We calculated the maximum atomic spin moments for 9 crystals of space group Pmmm with PBEsol in VASP. The results are given in the table. Before these calculations, the crystal structures had been relaxed with PBE. Unlike the other columns, the mean atomic mass was not calculated but taken from the chemical formula.

| crystal | mean atomic mass (u) | max. spin moment of an atom (μB) |
|---|---|---|
| Cr3NiC4 | 32.84 | 1.425 |
| NbCr3C4 | 37.12 | 1.559 |
| TaNbV2O8 | 41.98 | 1.593 |
| MnRu3 | 89.54 | 1.922 |
| Cr3SiO8 | 26.01 | 2.100 |
| CdCoO2 | 50.84 | 2.454 |
| Fe3CoNi2 | 57.31 | 2.625 |
| Mn2HgGe | 95.77 | 2.996 |
| MnFeNiPt | 91.14 | 3.315 |

Of all entries, MnFeNiPt had the largest maximum atomic spin moment (3.315 μB) and Cr3NiC4 the smallest maximum atomic spin moment (1.425 μB). The table showed a tendency for the mean atomic mass to be higher in crystals whose maximum atomic spin moment was larger. One exception was Cr3SiO8. Its maximum atomic spin moment of 2.100 μB was larger than the 1.559 μB of NbCr3C4, but its mean atomic mass of 26.01 u was lower than the 37.12 u of NbCr3C4.